Overview of the calculated density of states near the Fermi level and surface energy of films that contain tungsten

The table lists the calculated density of states near the Fermi level and surface energy of 14 films that contain tungsten. All values were obtained with r2SCAN in GPAW.

| crystal | crystal structure | film | DOS within 0.2 eV of the Fermi level (states/eV per atom) | surface energy (J/m²) |
|---|---|---|---|---|
| WAs(110) | I4_1md | 3.5 Å | 0.82 | 1.4 |
| TiWSi2(100) | Pmn2_1 | 4.0 Å | 0.81 | 2.0 |
| WSi2(110) | I4/mmm | 4.5 Å | 0.61 | 2.3 |
| Ir3W(0001) | P6_3/mmc | 6.6 Å | 0.61 | 2.7 |
| WMo5(100) | C2/m | 15.4 Å | 0.60 | 3.1 |
| HfWO4(010) | Cmmm | 10.4 Å | 0.55 | 1.0 |
| WSiGe(100) | I4mm | 8.1 Å | 0.52 | 2.4 |
| WN(11-20) | WC type | 7.1 Å | 0.50 | 1.9 |
| WGe2(100) | I4/mmm | 8.3 Å | 0.49 | 2.1 |
| W2MoSi4Ge2(100) | Fmm2 | 9.2 Å | 0.49 | 2.2 |
| VWSi4(110) | C2/m | 11.7 Å | 0.45 | 2.3 |
| WMoN(100) | I-4m2 | 8.5 Å | 0.44 | 2.0 |
| TaW3Si8(001) | C2/m | 7.9 Å | 0.42 | 2.4 |
| WMoSi4(110) | P4/mmm | 9.0 Å | 0.41 | 2.3 |

The surface energy does not follow the density of states near the Fermi level in any clear way for these crystals.